**Table of surface energy, density of states near the Fermi level and work function, films with (100) faces**

For 8 films with (100) faces, surface energy, density of states near the Fermi level and work function were computed. The method was PBEsol, and the program was GPAW. The table shows the results.

```
crystal         crystal structure    film  surface energy (J/m²)  DOS within 0.2 eV of the Fermi level (states/eV per atom)  work function (eV)
LaC2(100)                  I4/mmm   3.9 Å                    1.0                                                      0.334               3.136
TaNi3(100)                   Pmmn   8.4 Å                    2.6                                                      0.669               4.939
Ba3Al2Si2(100)               Immm   8.5 Å                    0.8                                                      0.846               2.730
Hf3Ge2(100)                P4/mbm  10.7 Å                    2.4                                                      0.868               3.927
Mn2Sb(100)                 P4/nmm   3.9 Å                    1.3                                                      0.919               4.241
Y3Au2(100)                 P4/mbm   4.0 Å                    1.3                                                      1.120               3.258
MnFe6(100)                   C2/m   8.7 Å                    3.1                                                      1.187               4.401
TiW(100)                     Cmmm   9.4 Å                    2.9                                                      1.396               3.892
```

Sorted by surface energy, the crystals show a mostly rising work function. A crystal with a higher surface energy usually has a larger work function. TiW(100) does not follow this. Its surface energy is higher than that of Mn2Sb(100), 2.9 J/m² against 1.3 J/m². Yet its work function is smaller: 3.892 eV against 4.241 eV. The surface energy is highest for MnFe6(100) (3.1 J/m²) and lowest for Ba3Al2Si2(100) (0.8 J/m²).